For 11 films that contain selenium, the table reports surface energy, band gap and electron affinity. All entries come from PBEsol calculations run in VASP.

```
crystal,crystal structure,film,surface energy (J/m²),band gap (eV),electron affinity (eV)
Zn5Te3Se2(11-20),R3m,6.3 Å,0.347,1.603,3.8
ZnHgSe2(11-20),P3m1,6.2 Å,0.231,1.501,4.2
HgSe(110),zinc blende,8.8 Å,0.186,0.536,4.8
NaInTeSe(100),C2/m,4.0 Å,0.165,2.119,3.7
Cd2Hg2Te3Se(11-20),P3m1,11.3 Å,0.174,0.821,4.4
BaAg2SnSe4(010),I222,7.4 Å,0.232,1.319,4.0
Cd2Pb3Se5(010),C2/m,6.0 Å,0.194,1.017,3.7
BiSbSe3(100),Pnma,5.8 Å,0.124,0.858,4.5
Cd2Pb3Te4Se(11-20),R-3m,6.6 Å,0.432,0.248,4.4
Ga2SeS2(010),Cc,13.1 Å,0.440,1.431,4.6
ZnSe(110),zinc blende,12.2 Å,0.412,1.704,4.0
```

Among all entries, Ga2SeS2(010) shows the highest surface energy (0.440 J/m²) and BiSbSe3(100) the lowest (0.124 J/m²). Here, band gap and surface energy show no consistent connection.